Computed density, elastic constant C12 and elastic constant C44 for crystals of space group P4/mmm that contain tin

We report here the density, elastic constant C12 and elastic constant C44 of 16 crystals of space group P4/mmm that contain tin, each calculated with PET-OMat-S in UPET.

| crystal | density (g/cm³) | C12 (GPa) | C44 (GPa) |
|---|---|---|---|
| Co2AuSn | 12.255 | 78.68 | 88.37 |
| ZnRu2Sn | 10.460 | 135.69 | 82.04 |
| Zn4Ni5Sn | 8.729 | 148.19 | 63.34 |
| CuPd2Sn | 10.389 | 106.76 | 58.01 |
| AuPd2Sn | 12.681 | 109.62 | 46.67 |
| Ti2SnBrN3 | 5.936 | 78.45 | 42.05 |
| La6AlSn | 6.451 | 30.30 | 26.82 |
| Y2CdPdSn4 | 7.606 | 64.48 | 23.75 |
| NdSn2Pb | 8.626 | 41.65 | 21.42 |
| CaHfAg2Sn4 | 8.135 | 55.62 | 17.71 |
| GeSnS2 | 4.678 | 57.55 | 15.50 |
| GeSnTeS | 5.413 | 59.62 | 12.98 |
| Sn2Pb2TeSe2S | 6.770 | 48.64 | 11.84 |
| Ca2SnPCl3 | 2.917 | 12.96 | 10.59 |
| CsSnI2Cl | 3.997 | 5.63 | 5.43 |
| CsSnBrCl2 | 3.560 | 9.39 | 4.62 |

- With few exceptions, the elastic constant C44 is higher where the elastic constant C12 is higher.
- Exceptions do occur. GeSnTeS has a higher elastic constant C12 than La6AlSn (59.62 GPa against 30.30 GPa), yet its elastic constant C44 is lower (12.98 GPa against 26.82 GPa).
- Averaged over the 3 crystals that contain chlorine, the elastic constant C44 is 6.88 GPa. The remaining ones average 39.27 GPa.